What follows are calculated bulk modulus, mean nearest-neighbour distance and shear modulus for 16 crystals of space group P-3m1. I did the calculations in VASP at the PBEsol level.

```
crystal     bulk modulus (GPa)  mean nearest-neighbour distance (Å)  shear modulus (GPa)
Sc3C2Br                 106.79                               2.3627                 71.4
Cs2RbCl3                 19.09                               3.4462                 10.6
Cs2BrCl                  13.63                               3.5154                  6.2
Ti3C2N                  277.03                               2.1215                208.9
Ce2SnO6                 193.01                               2.2521                 69.9
Ce2TiO6                 201.59                               2.1578                 82.1
K2PtC2                   43.36                               2.1002                 19.9
AlIn2As3                 76.02                               2.7266                 24.4
Ti2NCl                  138.07                               2.2242                 72.6
BaSr2O3                  87.28                               2.6089                 50.4
Nb4Ru2CN                262.80                               2.2987                 90.5
CdAuSn2                  63.25                               2.8213                 17.7
AlGaAg2O4               163.01                               1.9901                 55.7
Y3CuAu2                  90.17                               2.9902                 35.1
BaCaLi2Sb2               36.63                               2.9807                 29.2
BaPb2S3                  55.04                               3.0099                 28.8
```

I see a general trend: a higher bulk modulus usually comes with a smaller mean nearest-neighbour distance. I'd point out Sc3C2Br and K2PtC2 as a counterexample. Sc3C2Br has a bulk modulus of 106.79 GPa and K2PtC2 one of 43.36 GPa, while their mean nearest-neighbour distances are 2.3627 Å and 2.1002 Å, so the mean nearest-neighbour distance of Sc3C2Br is larger.